Screening of crystals of space group I-4 by density, formation energy and volume per atom

This table brings together the density, formation energy and volume per atom of 12 crystals of space group I-4. The numbers come from calculations with PW91 in SIESTA 5.4.2.

| crystal | density (g/cm³) | formation energy (eV/atom) | volume per atom (Å³) |
|---|---|---|---|
| SrCaScVO6 | 4.391 | -3.14 | 12.087 |
| LiMnPO4 | 2.919 | -2.18 | 12.748 |
| Ag2ReTcO8 | 6.151 | -1.35 | 14.124 |
| ZnGa2Se4 | 4.956 | -0.68 | 24.925 |
| Ga2HgSe4 | 5.839 | -0.62 | 26.648 |
| Cu2ZnSnS4 | 4.443 | -0.53 | 20.530 |
| Cu2ZnSnSe4 | 5.394 | -0.33 | 24.133 |
| AlIn4P5 | 4.165 | -0.33 | 25.562 |
| AlIn4As5 | 5.002 | -0.32 | 28.577 |
| AlGaAg2Te4 | 5.340 | -0.30 | 31.982 |
| AlIn4Sb5 | 5.133 | -0.15 | 35.423 |
| AlIn2SbN4 | 5.748 | -0.15 | 15.687 |

The volume per atom and the formation energy follow each other fairly well. A larger volume per atom usually means a higher formation energy. Not every crystal fits, though. Ga2HgSe4 has a volume per atom of 26.648 Å³ against 15.687 Å³ for AlIn2SbN4, but its formation energy, at -0.62 eV/atom, is lower than the -0.15 eV/atom of AlIn2SbN4. Splitting the table helps here: crystals that contain oxygen (3 of them) average 12.986 Å³ in volume per atom, the remaining ones 25.941 Å³.

With PW91, volumes are usually a bit larger than measured, so the densities here are likely a bit low.